Results for single layers: electron affinity and mean nearest-neighbour distance

All values below come from PBE+D3 calculations in CP2K 2026.2 and give the electron affinity and mean nearest-neighbour distance of 12 single layers.

| crystal | electron affinity (eV) | mean nearest-neighbour distance (Å) |
|---|---|---|
| AlB3N4 | 1.129 | 1.5020 |
| GeC | 2.431 | 1.8694 |
| P | 4.320 | 2.2249 |
| CdPbO2 | 2.331 | 2.2635 |
| MgZnCl4 | 3.484 | 2.4940 |
| As | 3.547 | 2.4984 |
| ZnSnBr6 | 5.446 | 2.6502 |
| Bi2S3 | 5.579 | 2.8053 |
| InSbTeSe2 | 5.036 | 2.8741 |
| Bi2Se3 | 5.064 | 2.9237 |
| CdI2 | 3.963 | 3.0276 |
| Bi2Te3 | 4.482 | 3.1235 |

The electron affinity is largest for Bi2S3, at 5.579 eV, and smallest for AlB3N4, at 1.129 eV. Crystals with a larger electron affinity tend to have a larger mean nearest-neighbour distance as well. Not every pair follows the rule. The electron affinity of ZnSnBr6 is larger than that of CdI2, 5.446 eV against 3.963 eV, yet its mean nearest-neighbour distance, 2.6502 Å, is smaller than that of CdI2, 3.0276 Å. Compare also Bi2S3 with Bi2Te3: the larger electron affinity belongs to Bi2S3 at 5.579 eV, against 4.482 eV for Bi2Te3, yet Bi2S3 has the smaller mean nearest-neighbour distance, 2.8053 Å against 3.1235 Å. The 3 crystals that contain bismuth have a mean electron affinity of 5.042 eV, the rest 3.521 eV.